Here the mean nearest-neighbour distance, net spin moment per atom, density and density of states near the Fermi level of 15 crystals of four elements are shown. Each value was calculated in GPAW, with PBEsol as the method.

```
crystal,mean nearest-neighbour distance (Å),net moment per atom (μB),density (g/cm³),DOS within 0.2 eV of the Fermi level (states/eV per atom)
Ba2MnHgO4 (P4/mmm),2.24,0.373,6.843,0.2
BaNbMnBi2 (I-4m2),2.96,0.387,8.647,0.5
Mg2TaFeO6 (Fm-3m),2.02,0.101,5.825,0.3
La2ScRuO6 (P4/mmm),2.14,0.069,6.907,0.3
Mn3In2Ru3C2 (P4mm),2.13,0.695,9.401,0.6
FeCo2NiB4 (Amm2),1.95,0.044,7.422,0.4
Mn2FePd4Pt (Pmm2),2.66,1.514,11.544,0.9
CrCdTeS (P3m1),2.63,0.865,6.428,0.6
AlFeNi3Pd3 (P-4m2),2.58,0.641,9.564,0.7
MnFeCo2Ni4 (Pmm2),2.46,1.354,8.957,1.0
HfFeCoNi (P4mm),2.51,0.909,11.104,1.0
Nb3Co3Si2Ge (P-6),2.43,0.123,8.066,0.8
La2VCuS6 (Fm-3m),2.48,0.072,5.032,0.6
RuSnPb2O6 (P4/mmm),2.15,0.114,9.496,0.4
MnNiPdPt (Pmmm),2.64,1.158,12.969,0.9
```

A larger net spin moment per atom mostly goes with a higher density of states near the Fermi level in this table, but not in every case. The trend does not hold everywhere. Compared with La2VCuS6, Ba2MnHgO4 has a larger net spin moment per atom (0.373 μB against 0.072 μB), but its density of states near the Fermi level is lower (0.2 states/eV per atom against 0.6 states/eV per atom). Another exception is seen when Mn3In2Ru3C2 is compared with Nb3Co3Si2Ge. Although the net spin moment per atom of Mn3In2Ru3C2 is larger (0.695 μB versus 0.123 μB), the density of states near the Fermi level of Mn3In2Ru3C2 is lower, with 0.6 states/eV per atom against 0.8 states/eV per atom.